### Maximum shift of a host atom, outward shift of the neighbours and maximum gap near the Fermi level of point defects in crystals that contain gallium

The table lists maximum shift of a host atom, outward shift of the neighbours and maximum gap near the Fermi level for 17 point defects in crystals that contain gallium, calculated with PBEsol in VASP 6.6.1.

```
crystal,crystal structure,defect,max. shift of a host atom (Å),mean outward shift of neighbours (Å),max. gap near the Fermi level (eV)
AlGaCu2O4,P-3m1,"Ga-on-Cu antisite, cell of 32 atoms",0.12,0.11,0.688
YScGaInN4,P2/m,"Y vacancy, cell of 31 atoms",0.30,0.10,0.480
Al4GaP5,R3m,"Ga-on-Al antisite (site 4 of 4), cell of 30 atoms",0.00,0.00,1.421
Al5GaSb6,Pm,"Ga-on-Al antisite (site 3 of 5), cell of 24 atoms",0.01,-0.01,0.593
Al4GaSb5,Imm2,"Ga-on-Al antisite (site 1 of 2), cell of 30 atoms",0.02,-0.01,0.920
Al5GaN6,P3m1,"N vacancy (site 2 of 6), cell of 47 atoms",0.08,-0.04,2.452
GaIn3N4,P3m1,"N vacancy (site 2 of 4), cell of 31 atoms",0.09,-0.08,0.683
AlGa3O6,Cm,"O vacancy (site 2 of 6), cell of 29 atoms",0.25,-0.09,2.770
Ga3InO6,Cm,"O vacancy (site 6 of 6), cell of 29 atoms",0.35,-0.10,1.861
Ga2CuAgSe4,I-4,"Cu vacancy, cell of 31 atoms",0.15,-0.12,0.457
GaAlP2,R3m,"P vacancy (next to 3 Ga and 1 P), cell of 27 atoms",0.49,-0.13,0.840
GaIn3S6,R3,"S vacancy (site 1 of 2), cell of 29 atoms",0.80,-0.13,0.773
AlGa2InAs4,Pm,"As vacancy (next to 2 Al, 1 Ga and 1 In), cell of 31 atoms",1.01,-0.15,0.407
Ga2In4Se5S,–,"Se vacancy (site 4 of 5), sheet, cell of 35 atoms",0.40,-0.26,0.884
Ga4In2As5P,Pmm2,"In vacancy (next to 2 As and 2 P), cell of 23 atoms",0.35,-0.27,0.237
AlGaIn2O6,Cm,"O vacancy (site 4 of 6), cell of 29 atoms",0.30,-0.30,2.028
LaGaO3,R-3c,"Ga-on-La antisite, cell of 30 atoms",0.56,-0.44,2.174
```

The largest maximum gap near the Fermi level in the table belongs to the O vacancy in AlGa3O6 (2.770 eV), the smallest to the In vacancy in Ga4In2As5P (0.237 eV). From these data, no systematic connection between maximum gap near the Fermi level and maximum shift of a host atom can be stated. Averaged over the 5 crystals that contain oxygen, the maximum gap near the Fermi level is 1.904 eV. Averaged over the rest, it is 0.846 eV.